For this exercise we calculated the minimum direct gap and electron affinity of 15 films with (110) faces with PBEsol, using VASP, and collected the results in the table.

| crystal | crystal structure | film | minimum direct gap (eV) | electron affinity (eV) |
|---|---|---|---|---|
| BPC2(110) | P222_1 | 11.4 Å | 0.4 | 4.7 |
| In2SbP(110) | – | 9 Å, P at the surface | 0.5 | 4.3 |
| Sn2SeS3(110) | Imm2 | 15.7 Å | 0.5 | 5.3 |
| InAgSe2(110) | I-42d | 12.9 Å | 0.8 | 4.8 |
| ZnSnAs2(110) | I-42d | 8.3 Å | 0.8 | 4.5 |
| AgCl(110) | rock salt | 21.2 Å | 0.9 | 4.7 |
| HfSiO4(110) | F-43m | 5.8 Å | 0.9 | 4.4 |
| ZrSnS4(110) | Imma | 5.1 Å | 1.2 | 4.8 |
| CdGeP2(110) | I-42d | 4.0 Å | 1.2 | 4.4 |
| NaAgO(110) | I4/mmm | 6.6 Å | 1.5 | 2.4 |
| Si4SbN3O2(110) | – | 9 Å, Sb at the surface | 1.7 | 4.3 |
| CdZnS2(110) | I-42d | 7.9 Å | 2.0 | 4.0 |
| C(110) | diamond | 10.1 Å, H-capped | 2.1 | 1.0 |
| MgSe(110) | zinc blende | 6.3 Å | 2.7 | 3.4 |
| RbI(110) | CsCl type | 12.3 Å | 3.2 | 1.8 |

- The electron affinity is largest for Sn2SeS3(110), at 5.3 eV, and smallest for C(110), at 1.0 eV.
- Compare the minimum direct gap with the electron affinity: where the first is larger, the second is usually smaller.
- A counterexample is found in ZrSnS4(110) and In2SbP(110): 1.2 eV against 0.5 eV in minimum direct gap, so ZrSnS4(110) has the larger minimum direct gap, but 4.8 eV against 4.3 eV in electron affinity, so its electron affinity is larger.